### Crystals with the rutile structure and their volumes per atom

For 10 crystals with the rutile structure, the volumes per atom were calculated with PBE. The calculations were run in VASP, and the results are collected in the table below. The column of mean atomic masses is derived from the formula, not from the calculations.

```
crystal	mean atomic mass (u)	volume per atom (Å³)
CsTl2	181	63.9
YAs2	80	31.4
CsH2	45	31.1
ZnTl2	158	30.2
BiS2	91	27.9
As2Se	76	24.9
Hf2N	124	15.7
Ti2B	36	14.8
ZnF2	34	12.2
BeH2	4	5.6
```

The volume per atom ranges from 5.6 Å³ for BeH2 to 63.9 Å³ for CsTl2. Crystals with a larger volume per atom tend to have a higher mean atomic mass as well. The tendency does not hold for CsH2 and Hf2N. Of the two, CsH2 has the larger volume per atom, at 31.1 Å³ compared with 15.7 Å³. Its mean atomic mass, however, is lower: 45 u compared with 124 u.